For 19 crystals of space group P4/mmm, density, Poisson's ratio and Debye temperature were calculated with MACE-MPA-0 using MACE. The results are tabulated below.

| crystal | density (g/cm³) | Poisson's ratio | elastic Debye temperature (K) |
|---|---|---|---|
| YSc2AlN4 | 4.6 | 0.2243 | 748.24 |
| AlFeBi2O6 | 8.6 | 0.2299 | 468.99 |
| MoTe3O12 | 5.0 | 0.2346 | 608.22 |
| Sr2HfTiO6 | 6.2 | 0.2489 | 562.45 |
| SrSn2PbO6 | 7.5 | 0.2564 | 454.10 |
| Ba2CaSn3O9 | 6.3 | 0.2567 | 487.49 |
| BaZrSeO2 | 5.6 | 0.2686 | 361.63 |
| KTa2AgO6 | 7.7 | 0.2851 | 490.80 |
| HfSiCN | 8.9 | 0.2862 | 533.52 |
| TaAl5Rh4 | 8.5 | 0.2934 | 460.27 |
| CoNi6Pd | 9.3 | 0.3007 | 470.65 |
| Ba3ZrRu2O9 | 6.6 | 0.3016 | 450.69 |
| Fe3Co4Ni5 | 8.6 | 0.3052 | 461.16 |
| TiCo2Ag | 8.5 | 0.3085 | 417.29 |
| Fe2PdRh | 9.6 | 0.3203 | 363.72 |
| CoRuMo2 | 10.4 | 0.3289 | 423.64 |
| Hf5WN6 | 14.0 | 0.3313 | 423.52 |
| FeAuPt2 | 17.3 | 0.3457 | 269.64 |
| AlAg | 6.7 | 0.4149 | 189.95 |

FeAuPt2 has the highest density in the table, 17.3 g/cm³. The lowest density, 4.6 g/cm³, belongs to YSc2AlN4. Crystals with a higher Poisson's ratio mostly have a higher density. One exception is AlAg compared with CoNi6Pd: its Poisson's ratio is higher (0.4149 against 0.3007), but its density is lower (6.7 g/cm³ against 9.3 g/cm³). Of the crystals listed, 4 contain iron. Their mean density is 11.0 g/cm³, compared with 7.7 g/cm³ for the others.